We calculated the degree of spin polarisation near the Fermi level, maximum atomic spin moment and density of states near the Fermi level of 10 crystals that contain lanthanum with WC, using FLEUR, and the results are listed below. The crystal structures had been relaxed with PBEsol before these calculations.

```
crystal    structure  degree of spin polarisation (%)  max. spin moment of an atom (μB)  DOS within 0.2 eV of the Fermi level (states/eV per atom)
LaMn2Ni3      P6/mmm                            11.76                             2.941                                                       0.82
LaMnGe        P4/nmm                            71.45                             1.936                                                       0.81
La2CoO4       I4/mmm                            73.59                             1.885                                                       0.33
La2VNiO6      P4/mmm                            51.53                             0.883                                                       0.37
LaCoSi        P4/nmm                            38.09                             0.364                                                       0.51
La2VCuO6      P4/mmm                            54.09                             0.606                                                       0.36
LaFe2BiO6     P4/mmm                            67.29                             2.378                                                       0.51
LaMn2Ag3      P6/mmm                            41.68                             3.452                                                       0.82
LaCoO3          Imma                            64.45                             1.052                                                       0.73
Li3LaMn2      P6/mmm                            36.43                             3.317                                                       0.91
```

Li3LaMn2 comes out on top in density of states near the Fermi level, at 0.91 states/eV per atom, while La2CoO4 sits at the bottom with 0.33 states/eV per atom. Crystals with a larger maximum atomic spin moment tend to have a higher density of states near the Fermi level as well, though not in every case. An example that breaks the pattern: La2CoO4 (maximum atomic spin moment 1.885 μB, density of states near the Fermi level 0.33 states/eV per atom) and LaCoSi (maximum atomic spin moment 0.364 μB, density of states near the Fermi level 0.51 states/eV per atom). Although the maximum atomic spin moment of La2CoO4 is larger, its density of states near the Fermi level is lower. Taking only the 4 crystals that contain manganese, the mean density of states near the Fermi level comes to 0.84 states/eV per atom. The rest of the table gives 0.47 states/eV per atom.

Some of these crystals exist only on paper, and calculations of this kind do not show whether they can be made.